**Computed Poisson's ratio, transverse speed of sound and longitudinal speed of sound of selected crystals of space group R3m**

For 18 crystals of space group R3m, the Poisson's ratio, transverse speed of sound and longitudinal speed of sound were calculated with PET-MAD-S 1.6 using UPET 0.3.1. The results are given in the table.

```
crystal,Poisson's ratio,transverse speed of sound (km/s),longitudinal speed of sound (km/s)
Zn4CdSe2S3,0.320,2.366,4.6
CdPbSeS,0.331,1.795,3.6
Ta2NbWC4,0.281,3.325,6.0
In5Sb3As2,0.305,1.949,3.7
GaIn6As5P2,0.300,2.268,4.2
TlSiP,0.286,2.329,4.3
NaScNCl,0.213,3.973,6.6
Si3GeSn2N8,0.229,5.141,8.7
Na2Zr3Cl8,0.317,2.073,4.0
Si12GeSn,0.245,4.098,7.1
TaMoSiC,0.312,3.023,5.8
CdPbTeSe,0.335,1.527,3.1
Cd5Te2SeS2,0.347,1.710,3.5
GaIn3SbP3,0.285,2.482,4.5
Zn2Cd2HgS5,0.357,1.965,4.2
In2AsP,0.309,2.264,4.3
K3Li3AsP,0.353,1.819,3.8
Ca2AuN,0.281,2.294,4.2
```

A higher Poisson's ratio is mostly accompanied by a lower transverse speed of sound in this table. One deviation concerns Zn4CdSe2S3 and In5Sb3As2: with 0.320 against 0.305, Zn4CdSe2S3 has the higher Poisson's ratio, yet its transverse speed of sound, 2.366 km/s, is higher than the 1.949 km/s of In5Sb3As2. The Poisson's ratio ranges from 0.213 for NaScNCl to 0.357 for Zn2Cd2HgS5. A mean Poisson's ratio of 0.241 is found for the 3 crystals that contain nitrogen, and one of 0.312 for the rest.